For 12 crystals of space group P-62m that contain carbon I computed the lattice parameter a and formation energy using PBEsol as implemented in Quantum ESPRESSO 7.5. The values are collected below.

| crystal | a (Å) | formation energy (eV/atom) |
|---|---|---|
| Ta4Nb2C3N3 | 5.155 | -0.84 |
| Ti2Ta4C3N3 | 5.129 | -0.83 |
| Ta4V2C3N3 | 5.035 | -0.78 |
| Ta4Ru2C3N3 | 5.063 | -0.49 |
| Ta3NbW2C6 | 5.155 | -0.23 |
| Ta3Nb2WC6 | 5.196 | -0.22 |
| TaC | 5.243 | -0.15 |
| Ni6BC2 | 5.227 | 0.10 |
| Ga2InAu3C3 | 6.263 | 0.62 |
| Ga2InAg3C3 | 6.175 | 0.67 |
| Ga2InHg3C3 | 6.121 | 0.73 |
| Ga2InTl3C3 | 6.102 | 0.78 |

The lattice parameter a ranges from 5.035 Å for Ta4V2C3N3 to 6.263 Å for Ga2InAu3C3. Crystals with a larger lattice parameter a mostly have a higher formation energy as well, though not without exceptions. Ga2InAu3C3 does not fit this: its lattice parameter a is larger than that of Ga2InTl3C3 (6.263 Å against 6.102 Å), yet its formation energy is lower (0.62 eV/atom against 0.78 eV/atom). I see the same kind of exception for Ta4Nb2C3N3 and Ta4Ru2C3N3. With 5.155 Å, Ta4Nb2C3N3 has a larger lattice parameter a than Ta4Ru2C3N3 with 5.063 Å, but its formation energy of -0.84 eV/atom is lower than the -0.49 eV/atom of Ta4Ru2C3N3. I get a mean lattice parameter a of 6.165 Å for the 4 crystals that contain indium and 5.150 Å for the remaining ones.